This table lists Fermi velocity and density of states near the Fermi level for 10 crystals that contain nitrogen, all calculated with WC in SIESTA 5.4.2. The geometries come from an earlier relaxation with r2SCAN.

| crystal | structure | mean Fermi velocity (×10⁵ m/s) | DOS within 0.2 eV of the Fermi level (states/eV per atom) |
|---|---|---|---|
| HfMoCN | R3m | 5.212 | 0.39 |
| NbVSiN | R3m | 2.982 | 0.94 |
| Sr2N | R-3m | 5.512 | 0.27 |
| TiVN2 | R-3m | 4.717 | 0.54 |
| NbN | NiAs type | 4.098 | 0.32 |
| TiMoCN | R3m | 5.243 | 0.39 |
| Ba2N | R-3m | 3.055 | 0.59 |
| NbVCN | R3m | 4.554 | 0.43 |
| ZrMoCN | R3m | 4.847 | 0.39 |
| Ca2N | R-3m | 4.998 | 0.28 |

Of all the crystals listed, NbVSiN comes out with the highest density of states near the Fermi level, 0.94 states/eV per atom, while Sr2N has the lowest, 0.27 states/eV per atom. Fermi velocity and density of states near the Fermi level mostly pull in opposite directions in this table. HfMoCN and NbN don't follow the trend. The Fermi velocity of HfMoCN is 5.212 ×10⁵ m/s, that of NbN 4.098 ×10⁵ m/s, yet HfMoCN has the higher density of states near the Fermi level: 0.39 states/eV per atom against 0.32 states/eV per atom. There's a further exception with Ca2N and TiMoCN. The Fermi velocity of TiMoCN (5.243 ×10⁵ m/s) is higher than that of Ca2N (4.998 ×10⁵ m/s), and yet the density of states near the Fermi level of TiMoCN, 0.39 states/eV per atom, is higher than that of Ca2N, 0.28 states/eV per atom. In the series Ca2N 0.28 states/eV per atom, Sr2N 0.27 states/eV per atom, Ba2N 0.59 states/eV per atom, only one element changes down its group, but density of states near the Fermi level goes up and down.